**Calculated values of density, elastic constant C33, elastic constant C11 and elastic constant C12 for crystals of space group P6/mmm**

Listed below are 21 crystals of space group P6/mmm. For each, the density, elastic constant C33, elastic constant C11 and elastic constant C12 were obtained by calculation with SevenNet-0 in SevenNet.

```
crystal    density (g/cm³)  C33 (GPa)  C11 (GPa)  C12 (GPa)
InBi2                  9.4         79      43.71       42.1
NaAlPt3               12.1        235     219.50      104.1
NbFe6Sn6               8.7        211     161.80       90.9
CaLi5                  0.9         26      31.95       12.4
NaPt3C                13.7        386     233.98      130.1
SrPt6B2               13.7        302     206.16      123.4
MoB2                   7.3        422     458.51      285.9
FeB2                   6.0        229     347.11      344.7
BaGa5                  5.8         53      48.74       40.2
YbPd5                 10.7        243     168.35       90.9
SrGdCu10               7.8        165     130.79       73.8
LaLuRh6B4             10.0        260     288.37      154.3
CrB2                   5.3        349     431.38      338.9
TiB2                   4.5        382     464.18      210.3
Pb2Bi                 10.8         71      46.58       43.6
MgB2                   2.6        202     358.98      127.3
ScTi6Sn6               6.4        127     108.85       78.7
CdFe                   7.5        127      83.54       55.4
RbSrAu10              13.1        148      90.04       56.4
AlB2                   3.1        318     390.73      177.8
ThCu2H2                9.7        159     176.61       98.2
```

With respect to the elastic constant C12, the extremes are FeB2 at 344.7 GPa and CaLi5 at 12.4 GPa. The elastic constant C12 and the elastic constant C11 tend to rise together across the table. The tendency does not hold for FeB2 and TiB2. With an elastic constant C12 of 344.7 GPa, FeB2 exceeds TiB2 (210.3 GPa), but the elastic constant C11 of FeB2, 347.11 GPa, is lower than that of TiB2, 464.18 GPa. Likewise, LaLuRh6B4 has a higher elastic constant C12 than MgB2, at 154.3 GPa compared with 127.3 GPa, but the elastic constant C11 of LaLuRh6B4 (288.37 GPa) is lower than that of MgB2 (358.98 GPa). Of the crystals listed, 8 contain boron. Their mean elastic constant C12 is 220.3 GPa, while that of the others is 70.5 GPa.